## Table of electron–phonon coupling constant, elastic constant C11 and elastic constant C12 for crystals of two elements

For 12 crystals of two elements, we calculated the electron–phonon coupling constant, elastic constant C11 and elastic constant C12 with PBEsol, using the unnamed code. The results are collected in the table below.

```
crystal             electron–phonon coupling λ  C11 (GPa)  C12 (GPa)
Y6O (P-31m)                               0.60      96.79         35
PdSb (NiAs type)                          0.52     159.17        115
TiNb2 (CdI2 type)                         1.30     207.55        146
Ti2C (Fd-3m)                              0.15     214.67        118
TaV2 (cubic Laves)                        0.87     276.54        179
Nb4Cu3 (P6/mmm)                           0.70     284.16        168
AuPt (R-3m)                               0.19     341.20        184
V2Mo (cubic Laves)                        0.37     343.71        172
AlRh7 (Fm-3m)                             0.36     412.24        204
TiMo2 (I4/mmm)                            0.32     412.83        107
TaMo7 (P4/mmm)                            0.31     428.39        217
TiW4 (R-3m)                               0.16     429.85        201
```

At the top of the range in elastic constant C11 sits TiW4 with 429.85 GPa, and at the bottom Y6O with 96.79 GPa. The elastic constant C12 and the elastic constant C11 broadly follow each other in this table: where one is higher, the other is mostly higher. An example that does not fit is TaV2, whose elastic constant C12 (179 GPa) is higher than that of TiMo2 (107 GPa), although its elastic constant C11 (276.54 GPa) is lower than that of TiMo2 (412.83 GPa). The mean elastic constant C11 is 394.98 GPa among the 3 crystals that contain molybdenum and 269.13 GPa among all others.